For 20 crystals of three elements, the band gaps were calculated with PBE+D2, using ABINIT, and are listed below. The crystal structures were relaxed beforehand with PBE. The calculations do not determine the mean atomic mass, which the formula gives.

| crystal | band gap (eV) | mean atomic mass (u) |
|---|---|---|
| NaHO (Cmcm) | 2.8 | 13.33 |
| ScAl3O6 (R3) | 5.1 | 22.19 |
| Mg3ZnO4 (P4/mmm) | 2.5 | 25.29 |
| YAl3O6 (R3) | 5.0 | 26.58 |
| Al3InO6 (R3) | 3.5 | 29.18 |
| K3SO2 (P3) | 1.7 | 30.23 |
| GaAlN2 (P3m1) | 2.7 | 31.18 |
| MgGeN2 (R-3m) | 2.3 | 31.24 |
| K3S2O (P3) | 1.4 | 32.90 |
| ScGaN2 (P3m1) | 2.1 | 35.67 |
| Sc3InN4 (P-43m) | 2.2 | 38.21 |
| YGaN2 (P3m1) | 0.9 | 46.66 |
| ScInN2 (P-4m2) | 1.2 | 46.95 |
| Ge3Sn3N8 (Pm) | 0.6 | 49.01 |
| GaInN2 (P3m1) | 0.3 | 53.14 |
| ScIn3N4 (P-43m) | 1.1 | 55.68 |
| NaMgSb (P4/nmm) | 1.0 | 56.35 |
| CdZnS2 (P-4m2) | 1.4 | 60.48 |
| ZnCdSe2 (P-4m2) | 0.7 | 83.93 |
| ZnCdTe2 (P-4m2) | 0.7 | 108.25 |

In the table, the band gap of ScAl3O6 (5.1 eV) is the largest, and that of GaInN2 (0.3 eV) the smallest. Across the table, the mean atomic mass mostly decreases as the band gap increases. The tendency does not hold for CdZnS2 compared with YGaN2. Although the band gap of CdZnS2 is larger, at 1.4 eV against 0.9 eV, its mean atomic mass of 60.48 u is higher than the 46.66 u of YGaN2. NaMgSb and Ge3Sn3N8 form another exception. Of the two, NaMgSb has the larger band gap, 1.0 eV against 0.6 eV, but its mean atomic mass of 56.35 u is higher than the 49.01 u of Ge3Sn3N8. Averaged over the 4 crystals that contain aluminium, the band gap is 4.1 eV. For the remaining crystals it is 1.4 eV.